For 8 crystals that contain arsenic, the formation energy and density were calculated with PET-OMat-S in UPET. The results are listed in the table below.

```
crystal,formation energy (eV/atom),density (g/cm³)
BaPd2As2 (I4/mmm),-0.737,7.7
Al2GaAsP2 (P3m1),-0.516,3.3
KHgAs (P6_3mc),-0.293,5.0
ScAlIn4As5N (P3m1),-0.274,4.9
VInAsN (P3m1),-0.199,5.9
Be2GeSnAs4 (I-4),-0.172,4.9
In2SbAs (Cm),-0.165,5.4
Al4SbAs2P (Cmmm),-0.153,4.4
```

- Sorted by density, the crystals show no systematic order in formation energy.
- The density ranges from 3.3 g/cm³ for Al2GaAsP2 to 7.7 g/cm³ for BaPd2As2.
- Averaged over the 3 crystals that contain aluminium, the density is 4.2 g/cm³, compared with 5.8 g/cm³ for the rest.